The table below lists the Poisson's ratio, bulk modulus and transverse speed of sound of 18 crystals that contain gold. All values were calculated with EAM in LAMMPS 22 Jul 2025.

| crystal | Poisson's ratio | bulk modulus (GPa) | transverse speed of sound (km/s) |
|---|---|---|---|
| FeCo2Ni4Au (Pmm2) | 0.3409 | 158 | 2.29 |
| Fe3Au (Cu3Au type) | 0.3589 | 131 | 1.87 |
| FeCoAuPd (Pmmm) | 0.3643 | 175 | 2.02 |
| Ti6AgAu (Fm-3m) | 0.3698 | 103 | 2.07 |
| Ni2Cu3Au3 (P2/m) | 0.3771 | 115 | 1.50 |
| Ni2Au (Immm) | 0.3799 | 129 | 1.59 |
| Zr2FeAu3 (R-3m) | 0.3876 | 171 | 1.81 |
| Cu7Au (Fm-3m) | 0.3878 | 110 | 1.58 |
| Cu6AuPd (Fm-3m) | 0.3883 | 113 | 1.57 |
| Cu7Au (P-6m2) | 0.3903 | 118 | 1.62 |
| Ni2CuAu5 (P2/m) | 0.3912 | 153 | 1.49 |
| AgAuPt (C2/c) | 0.3942 | 178 | 1.52 |
| FeAu7 (Fm-3m) | 0.3981 | 178 | 1.45 |
| AgAu3Pd2 (C2/m) | 0.3994 | 167 | 1.52 |
| AgAu2Pt (P2/m) | 0.4013 | 157 | 1.36 |
| MgAu3 (Cu3Au type) | 0.4014 | 130 | 1.38 |
| AgAu3 (Cu3Au type) | 0.4034 | 156 | 1.37 |
| Au2PdPt (P2/m) | 0.4082 | 190 | 1.43 |

The values of the Poisson's ratio span the interval between 0.3409, found for FeCo2Ni4Au, and 0.4082, found for Au2PdPt. In general, the transverse speed of sound tends to be lower where the Poisson's ratio is higher. A counterexample is provided by Cu7Au (P-6m2) and Ni2Cu3Au3. With a Poisson's ratio of 0.3903, Cu7Au (P-6m2) exceeds the 0.3771 of Ni2Cu3Au3 in this respect, yet its transverse speed of sound is higher: 1.62 km/s, as opposed to 1.50 km/s for Ni2Cu3Au3. A comparison of averages gives a mean Poisson's ratio of 0.3700 for the 5 crystals that contain iron, against 0.3917 for all other entries.